## Volume per atom and density in a set of crystals of two elements

The table below lists volume per atom and density for 10 crystals of two elements, calculated with PBEsol in the unnamed code.

```
crystal  structure  volume per atom (Å³)  density (g/cm³)
Al2As         R-3m                 19.15             3.73
CoSi        P4/mmm                 10.41             6.94
NaTl         Fd-3m                 26.06             7.25
Ga2Cu           P1                 14.99             7.50
CdTe     CsCl type                 25.34             7.86
Ni3Si         Amm2                 10.37             8.18
Sn4Pd         Ccce                 23.54             8.20
PdTe2    CdI2 type                 23.93             8.36
Lu2Tl     P6_3/mmc                 25.51            12.03
Hf2B      P6_3/mmc                 15.31            13.30
```

Volume per atom and density do not appear to be connected in any clear way here. Density is the mean atomic mass divided by the volume per atom. With the mass in u and the volume in Å³, multiplying by 1.6605 gives the density in g/cm³.